Calculations with PBE in the unnamed plane-wave code gave the volume per atom and density shown here for 15 crystals of space group Im-3m. The mean atomic mass is not a calculated result. It follows from the chemical formula.

| crystal | volume per atom (Å³) | mean atomic mass (u) | density (g/cm³) |
|---|---|---|---|
| Al4Cl | 24.23 | 28.68 | 1.97 |
| KSc3Si4 | 19.78 | 35.79 | 3.00 |
| LuH4 | 10.83 | 35.80 | 5.49 |
| Ti3Al4Ni | 15.25 | 38.78 | 4.22 |
| MoSi3 | 16.66 | 45.05 | 4.49 |
| HfB3 | 11.84 | 52.73 | 7.39 |
| WSi4 | 17.93 | 59.24 | 5.49 |
| LiY3 | 30.49 | 68.41 | 3.73 |
| Zr3H | 19.49 | 68.67 | 5.85 |
| Li5Au3 | 15.37 | 78.20 | 8.45 |
| In3As | 26.69 | 104.85 | 6.52 |
| Sr4Ir | 40.72 | 108.54 | 4.43 |
| Cs4Au | 80.44 | 145.72 | 3.01 |
| Lu3Au | 27.69 | 180.47 | 10.82 |
| Bi | 40.94 | 208.98 | 8.48 |

LuH4 has the smallest volume per atom in the table, at 10.83 Å³. The largest volume per atom, 80.44 Å³, is found for Cs4Au. Crystals with a larger volume per atom tend to have a higher mean atomic mass. The tendency does not hold in every case. Compare Al4Cl and HfB3: the former has the larger volume per atom (24.23 Å³ against 11.84 Å³), but its mean atomic mass is lower (28.68 u against 52.73 u).